For 17 crystals that contain fluorine, the table gives the density and volume per atom as calculated in SevenNet at the SevenNet-0 level. Mean atomic masses need no calculation of the kind above. They are read off the chemical formula.

| crystal | mean atomic mass (u) | density (g/cm³) | volume per atom (Å³) |
|---|---|---|---|
| Tl3BiF6 (Fm-3m) | 93.61 | 6.6 | 23.69 |
| PbF2 (Pnma) | 81.73 | 8.1 | 16.77 |
| CsF (rock salt) | 75.95 | 4.4 | 28.65 |
| HfPb3F10 (Pmmm) | 70.72 | 8.2 | 14.36 |
| Cu2IF (P3m1) | 68.25 | 6.1 | 18.51 |
| BaZnF4 (Cmc2_1) | 46.45 | 4.9 | 15.75 |
| Rb2SnF6 (P-3m1) | 44.85 | 4.1 | 18.26 |
| CdCoF4 (Cmmm) | 41.22 | 4.9 | 14.04 |
| NiCuF4 (Cmmm) | 33.04 | 4.7 | 11.64 |
| Na3CeF6 (Fm-3m) | 32.31 | 3.0 | 18.01 |
| K2NiF4 (I4/mmm) | 30.41 | 3.2 | 15.80 |
| Na3InF6 (Fm-3m) | 29.78 | 3.1 | 15.73 |
| Na3YF6 (Fm-3m) | 27.19 | 2.7 | 16.80 |
| FeSO4F (C2/c) | 24.41 | 3.3 | 12.46 |
| KCaCO3F (P-6m2) | 22.60 | 2.5 | 14.92 |
| AlF3 (R-3c) | 20.99 | 3.0 | 11.59 |
| Li3CuF6 (P2_1/c) | 19.84 | 3.3 | 10.03 |

There is a tendency for the volume per atom to be larger when the mean atomic mass is higher. HfPb3F10 and Na3CeF6 run counter to this tendency. The mean atomic mass of HfPb3F10 (70.72 u) exceeds that of Na3CeF6 (32.31 u), whereas the volume per atom of HfPb3F10 (14.36 Å³) is smaller than that of Na3CeF6 (18.01 Å³). The volume per atom ranges from 10.03 Å³ for Li3CuF6 to 28.65 Å³ for CsF.